Here we turn to 9 crystals that contain hafnium. Their band gap and formation energy, as calculated with PBE+D3(BJ) in GPAW 26.7.0, are listed in the table that follows. Only the mean atomic mass stands apart from the calculated values, because it is determined by the formula.

| crystal | band gap (eV) | mean atomic mass (u) | formation energy (eV/atom) |
|---|---|---|---|
| ZrHfTi2O8 (Pmm2) | 2.289 | 41.1 | -3.17 |
| ZrHfSeS5 (Pm) | 0.626 | 63.6 | -1.34 |
| HfSnS4 (P-3m1) | 0.896 | 70.9 | -1.13 |
| HfVSe3S (Pm) | 0.000 | 83.1 | -1.03 |
| LiHf2CuSe5 (Cmcm) | 0.328 | 91.4 | -1.13 |
| Zr2HfTaSe8 (P2/m) | 0.000 | 97.8 | -1.19 |
| ZrHf4Se10 (P-3m1) | 0.171 | 106.3 | -1.34 |
| HfVTe4 (P2/m) | 0.000 | 123.3 | -0.54 |
| HfW3Te3Se5 (Pm) | 0.000 | 125.6 | -0.48 |

For the 6 crystals that contain selenium, the mean band gap is 0.188 eV, and for all the others it is 1.062 eV. On the whole, crystals with a larger band gap tend to have a lower mean atomic mass, although the trend is not without exceptions. Looking closely, ZrHf4Se10 and HfVSe3S do not fit the pattern. The band gap is 0.171 eV for ZrHf4Se10 and 0.000 eV for HfVSe3S, while the mean atomic mass is 106.3 u for ZrHf4Se10 and 83.1 u for HfVSe3S, so the mean atomic mass of ZrHf4Se10 is higher.